**Point defects in crystals that contain hafnium: outward shift of the neighbours and defect formation energy**

For 9 point defects in crystals that contain hafnium, the table gives outward shift of the neighbours and defect formation energy. The values come from PET-OMat-S calculations run in UPET.

| crystal | crystal structure | defect | mean outward shift of neighbours (Å) | defect formation energy (eV) |
|---|---|---|---|---|
| Zr3HfO8 | P-4m2 | Zr vacancy (site 1 of 2), cell of 47 atoms | 0.18 | 16.05 |
| HfGeO4 | I4_1/a | Ge vacancy, cell of 23 atoms | 0.16 | 10.44 |
| Zr2Hf3C2N3 | Cm | Hf vacancy (site 1 of 3), cell of 29 atoms | 0.11 | 4.76 |
| Hf4Co7Ge6 | Im-3m | Hf-on-Co antisite (6-fold site), cell of 34 atoms | 0.10 | 1.32 |
| HfSiSe | Pmmn | Se-on-Hf antisite, −1% biaxial strain in the (100) plane, cell of 24 atoms | 0.08 | 4.14 |
| HfTiNbN3 | Imm2 | Hf vacancy, cell of 29 atoms | 0.07 | 2.33 |
| Hf2Ta3C5 | C2/m | Ta vacancy (site 2 of 2), cell of 29 atoms | 0.07 | 5.03 |
| BaSr2Hf3O9 | P4/mmm | Ba-on-Sr antisite, cell of 30 atoms | 0.02 | 0.00 |
| HfTi2N3 | P-3m1 | Ti-on-Hf antisite, cell of 24 atoms | -0.02 | 0.03 |

On the whole, defect formation energy follows outward shift of the neighbours: where the outward shift of the neighbours is larger, the defect formation energy tends to be higher. The trend does not hold for the Hf-on-Co antisite in Hf4Co7Ge6 and the Ta vacancy in Hf2Ta3C5. Although the outward shift of the neighbours of the Hf-on-Co antisite in Hf4Co7Ge6 is larger (0.10 Å versus 0.07 Å), its defect formation energy is lower (1.32 eV versus 5.03 eV). At the top of the range in defect formation energy stands the Zr vacancy in Zr3HfO8 with 16.05 eV. At the bottom stands the Ba-on-Sr antisite in BaSr2Hf3O9 with 0.00 eV. For the 3 entries that contain oxygen, the mean defect formation energy comes to 8.83 eV, while the rest come to 2.94 eV.